### Computed volume per atom and elastic constant C12 of crystals that contain copper

For 13 crystals that contain copper, volume per atom and elastic constant C12 were calculated with PBEsol in VASP and are given in the table.

| crystal | structure | volume per atom (Å³) | C12 (GPa) |
|---|---|---|---|
| NaZnCuTe2 | P-4m2 | 24.989 | 23.5 |
| GaCuSe2 | P6_3/mmc | 22.425 | 37.1 |
| GaTlCu2S4 | I-42m | 19.944 | 64.6 |
| CuCl | wurtzite | 18.547 | 53.2 |
| ZrAl2Cu | P4/nmm | 16.328 | 74.3 |
| CuCl | rock salt | 15.668 | 67.9 |
| KTiCuN2 | P-4m2 | 15.573 | 85.7 |
| Al5CuRuW | P4/mmm | 14.028 | 142.1 |
| AlCuPt | P3m1 | 13.851 | 126.3 |
| CuIr3 | P-6m2 | 13.613 | 213.3 |
| AlCuIr | P3m1 | 13.430 | 132.4 |
| Cu7W | Fm-3m | 12.124 | 159.2 |
| Cu2Si | P-62m | 11.978 | 135.8 |

Of the crystals listed, NaZnCuTe2 had the largest volume per atom, 24.989 Å³, and Cu2Si the smallest volume per atom, 11.978 Å³. In most pairs of crystals, the one with the larger volume per atom had the lower elastic constant C12. CuIr3 and Cu2Si did not fit the tendency. CuIr3 had the larger volume per atom, 13.613 Å³ against 11.978 Å³, and still the higher elastic constant C12, 213.3 GPa against 135.8 GPa. The tendency also failed for Al5CuRuW compared with AlCuIr: the volume per atom was 14.028 Å³ for Al5CuRuW and 13.430 Å³ for AlCuIr, so Al5CuRuW had the larger volume per atom, but the elastic constant C12 of Al5CuRuW (142.1 GPa) was higher than that of AlCuIr (132.4 GPa). With a volume per atom of 13.613 Å³, CuIr3 was close to AlCuIr at 13.430 Å³. In elastic constant C12, however, the two stood apart, at 213.3 GPa and 132.4 GPa.